### Calculated maximum shift of a host atom and outward shift of the neighbours of point defects in crystals that contain indium

UPET 0.3.1 calculations with PET-OMat-S give the maximum shift of a host atom and outward shift of the neighbours listed here for 9 point defects in crystals that contain indium.

```
crystal     crystal structure                                      defect  max. shift of a host atom (Å)  mean outward shift of neighbours (Å)
Al4GaInN6                P3m1   N vacancy (site 2 of 6), cell of 35 atoms                          0.043                                   0.0
InNi2SbO6                  R3         Sb-on-In antisite, cell of 40 atoms                          0.050                                   0.0
YSc2InN4                 R-3m         In-on-Sc antisite, cell of 32 atoms                          0.070                                   0.1
Sc6InN7                  Immm  Sc vacancy (site 1 of 3), cell of 27 atoms                          0.164                                   0.2
GaInN2                    R3m         Ga-on-In antisite, cell of 28 atoms                          0.168                                  -0.2
InP               zinc blende                In vacancy, cell of 31 atoms                          0.169                                  -0.2
GaIn3N4                 P-43m                In vacancy, cell of 31 atoms                          0.205                                   0.2
AlGa3In2N6                 Pm  Ga vacancy (site 2 of 3), cell of 23 atoms                          0.249                                   0.2
Ga2In2AsP3                R3m  Ga vacancy (next to 4 P), cell of 31 atoms                          0.404                                  -0.1
```

No clear trend links the maximum shift of a host atom to the outward shift of the neighbours in these crystals. Averaged over the 5 crystals that contain gallium, the maximum shift of a host atom is 0.214 Å. The remaining crystals average 0.113 Å. Of all crystals here, the Ga vacancy in Ga2In2AsP3 has the largest maximum shift of a host atom and the N vacancy in Al4GaInN6 the smallest.